Each row of the table is one of 6 hydrogen interstitials in crystals that contain selenium, with its defect formation energy and maximum shift of a host atom as obtained from PBE calculations in GPAW 26.7.0.

```
crystal   crystal structure                            defect  defect formation energy (eV)  max. shift of a host atom (Å)
Zn2SeS                  R3m  H interstitial, cell of 29 atoms                           2.1                            0.6
BaAg2Se2             I4/mmm  H interstitial, cell of 26 atoms                           1.4                            0.3
PbSe              rock salt  H interstitial, cell of 33 atoms                           1.4                            0.3
MnGa2Se4              I-42m  H interstitial, cell of 29 atoms                           0.7                            0.2
Ga2Se3                   Cc  H interstitial, cell of 31 atoms                           1.2                            0.2
HfSiSe               P4/nmm  H interstitial, cell of 25 atoms                           0.9                            0.2
```

As a general tendency, the defect formation energy and the maximum shift of a host atom rise together: crystals whose defect formation energy is higher usually have a larger maximum shift of a host atom. The defect formation energy ranges from 0.7 eV for the H interstitial in MnGa2Se4 to 2.1 eV for the H interstitial in Zn2SeS. The energies listed are those of neutral defects, with atoms added or removed by exchange with the pure elements.